### Crystals of space group P4/nmm compared by birefringence, static permittivity and effective electron mass

What follows is a table of birefringence, static permittivity and effective electron mass for 12 crystals of space group P4/nmm, all of it calculated with PBE in VASP.

```
crystal,"birefringence, extraordinary less ordinary index",static relative permittivity,electron mass (mₑ)
LaClO,-0.062,17.86,0.888
CaClF,-0.032,11.83,0.710
SrClF,-0.018,9.75,0.583
YClO,-0.073,20.31,0.577
SrHCl,-0.005,9.71,0.575
BaClF,-0.012,9.96,0.570
SrHBr,0.003,10.23,0.559
BaBrF,-0.025,10.25,0.549
LuClO,-0.222,26.95,0.519
SrBrF,-0.042,9.98,0.332
CsNaTe,-0.039,9.07,0.273
NaLiTe,-0.055,11.17,0.204
```

Crystals with a higher birefringence mostly turn out to have a lower static permittivity. The tendency does not hold for SrHBr compared with CsNaTe. Although the birefringence of SrHBr is higher (0.003 against -0.039), its static permittivity, 10.23, is higher than the 9.07 of CsNaTe. The highest static permittivity in the table belongs to LuClO, at 26.95, and the lowest to CsNaTe, at 9.07.